The table holds 8 crystals of space group Cm that contain nitrogen. It lists their formation energy, density and mean nearest-neighbour distance. VASP was used to compute these with r2SCAN. The mean atomic mass is not a calculated result. It follows from the formula.

| crystal | formation energy (eV/atom) | density (g/cm³) | mean nearest-neighbour distance (Å) | mean atomic mass (u) |
|---|---|---|---|---|
| ScB3N4 | -1.09 | 3.2 | 1.5505 | 16.7 |
| Al4Ga2AsN5 | -1.01 | 4.4 | 1.9551 | 32.7 |
| Ga3AlN4 | -0.93 | 5.4 | 1.9187 | 36.5 |
| Sc2AlInN4 | -1.35 | 5.4 | 2.1620 | 36.0 |
| AlGa5As2N4 | -0.46 | 5.6 | 2.0318 | 48.5 |
| GaIn3N4 | -0.23 | 6.7 | 2.0435 | 58.8 |
| GaIn4BN6 | -0.28 | 6.8 | 1.8700 | 52.0 |
| Nb3VN5 | -1.24 | 6.8 | 2.0556 | 44.4 |

- The mean atomic mass mostly grows with the formation energy. A few crystals may break this pattern.
- An exception: ScB3N4 has a formation energy of -1.09 eV/atom, above the -1.35 eV/atom of Sc2AlInN4. Its mean atomic mass, 16.7 u, is lower than the 36.0 u of Sc2AlInN4.
- 5 crystals contain gallium. Their mean formation energy is -0.58 eV/atom. The mean for the others is -1.23 eV/atom.

Whether each of these crystals can be made remains open. Such calculations do not answer it. Some exist only on paper.